Calculated change in volume per atom and distance to the site's neighbours for iron-doped crystals that contain tellurium

Here we turn to 8 iron-doped crystals that contain tellurium. Their change in volume per atom and distance to the site's neighbours, as calculated with MACE-MPA-0 in MACE 0.3.16, are listed in the table that follows.

```
crystal      crystal structure                      defect  change in volume (%)  mean distance to neighbours (Å)
ReTeS                    F-43m  Fe-doped, cell of 24 atoms                -0.626                             2.22
MgMnTe2                  P-4m2  Fe-doped, cell of 32 atoms                -0.960                             2.68
CrTe                 rock salt  Fe-doped, cell of 32 atoms                -0.759                             2.85
CdTe                  wurtzite  Fe-doped, cell of 36 atoms                -1.427                             2.67
Ba2CuTeO2               P4/mmm  Fe-doped, cell of 24 atoms                 1.159                             2.12
ZnTe                  wurtzite  Fe-doped, cell of 36 atoms                -0.370                             2.65
Bi2Te                    P-3m1  Fe-doped, cell of 36 atoms                -3.420                             2.71
MgZn6Te2Se5                R3m  Fe-doped, cell of 42 atoms                -0.432                             2.58
```

The change in volume per atom ranges from -3.420 % for Fe-doped Bi2Te up to 1.159 % for Fe-doped Ba2CuTeO2. We can see a general tendency here: where the distance to the site's neighbours is larger, the change in volume per atom is mostly smaller. Fe-doped CrTe is one case that doesn't fit. Its distance to the site's neighbours of 2.85 Å is larger than the 2.67 Å of Fe-doped CdTe. Its change in volume per atom of -0.759 % is larger than the -1.427 % of Fe-doped CdTe. A further exception appears when we compare Fe-doped ZnTe with Fe-doped ReTeS. Although Fe-doped ZnTe has a larger distance to the site's neighbours than Fe-doped ReTeS, 2.65 Å as opposed to 2.22 Å, its change in volume per atom is larger, at -0.370 % compared with -0.626 %.